# Results for crystals of space group I4/mmm: volume per atom and density

The values below are volume per atom and density of 12 crystals of space group I4/mmm, computed with PBE as implemented in the unnamed code. The mean atomic mass is not a calculated result but follows from the formula.

```json
[
  {"crystal": "K2H", "volume per atom (Å³)": 34.4, "density (g/cm³)": 1.3, "mean atomic mass (u)": 26},
  {"crystal": "Rb3NaO2", "volume per atom (Å³)": 28.3, "density (g/cm³)": 3.0, "mean atomic mass (u)": 52},
  {"crystal": "SiSn2Se4", "volume per atom (Å³)": 25.1, "density (g/cm³)": 5.5, "mean atomic mass (u)": 83},
  {"crystal": "Mg2Cl", "volume per atom (Å³)": 23.8, "density (g/cm³)": 2.0, "mean atomic mass (u)": 28},
  {"crystal": "Ga2Ge", "volume per atom (Å³)": 19.2, "density (g/cm³)": 6.1, "mean atomic mass (u)": 71},
  {"crystal": "WSe3", "volume per atom (Å³)": 17.5, "density (g/cm³)": 10.0, "mean atomic mass (u)": 105},
  {"crystal": "GaW2", "volume per atom (Å³)": 15.8, "density (g/cm³)": 15.4, "mean atomic mass (u)": 146},
  {"crystal": "LuPd2O2", "volume per atom (Å³)": 15.4, "density (g/cm³)": 9.0, "mean atomic mass (u)": 84},
  {"crystal": "Zn2BeO3", "volume per atom (Å³)": 12.6, "density (g/cm³)": 4.1, "mean atomic mass (u)": 31},
  {"crystal": "Pt2H", "volume per atom (Å³)": 11.8, "density (g/cm³)": 18.3, "mean atomic mass (u)": 130},
  {"crystal": "Mg3Cd2O5", "volume per atom (Å³)": 11.5, "density (g/cm³)": 5.5, "mean atomic mass (u)": 38},
  {"crystal": "YAl3N4", "volume per atom (Å³)": 10.5, "density (g/cm³)": 4.5, "mean atomic mass (u)": 28}
]
```

Crystals with a higher density mostly have a higher mean atomic mass as well, though not without exception. Compare YAl3N4 and Rb3NaO2: the density is 4.5 g/cm³ for YAl3N4 and 3.0 g/cm³ for Rb3NaO2, yet the mean atomic mass of YAl3N4, 28 u, is lower than that of Rb3NaO2, 52 u. The atoms of Rb3NaO2 take up more room than those of YAl3N4, with 28.3 Å³ against 10.5 Å³ per atom. That is why it is less dense despite its heavier atoms, since density is mean atomic mass over volume per atom. The density ranges from 1.3 g/cm³ for K2H to 18.3 g/cm³ for Pt2H.